The following values of Debye temperature and longitudinal speed of sound for 14 crystals of three elements are calculated, not measured. The calculations used r2SCAN as implemented in VASP 6.6.1.

```
crystal	elastic Debye temperature (K)	longitudinal speed of sound (km/s)
BaSrPb4 (P2_1/m)	145	2.6
Al6As5N (P31m)	444	6.4
CaCdO2 (P4/mmm)	487	6.3
In4AsP3 (P-43m)	289	4.7
Zr3GeO8 (Cmmm)	643	8.2
CsMnF3 (cubic perovskite)	343	4.8
TaW2N3 (R32)	544	6.5
Pb4Te3S (Pm-3m)	192	3.2
BPO4 (I-4)	722	7.4
B4As3P (P-43m)	767	8.5
AgInTe2 (P4/mmm)	202	3.5
Pb3SeS2 (P-3m1)	225	3.6
MgTa2O6 (C2/m)	388	5.2
YPdSb (half-Heusler)	293	4.6
```

- B4As3P has the highest Debye temperature in the table, at 767 K, while BaSrPb4 has the lowest, at 145 K.
- As a rule, though not always, a higher Debye temperature comes with a higher longitudinal speed of sound.
- CaCdO2 does not follow this pattern: its Debye temperature is higher than that of Al6As5N (487 K against 444 K), yet its longitudinal speed of sound is lower (6.3 km/s against 6.4 km/s).
- Among the 3 crystals that contain lead, the Debye temperature averages 187 K. Among the remaining crystals it averages 466 K.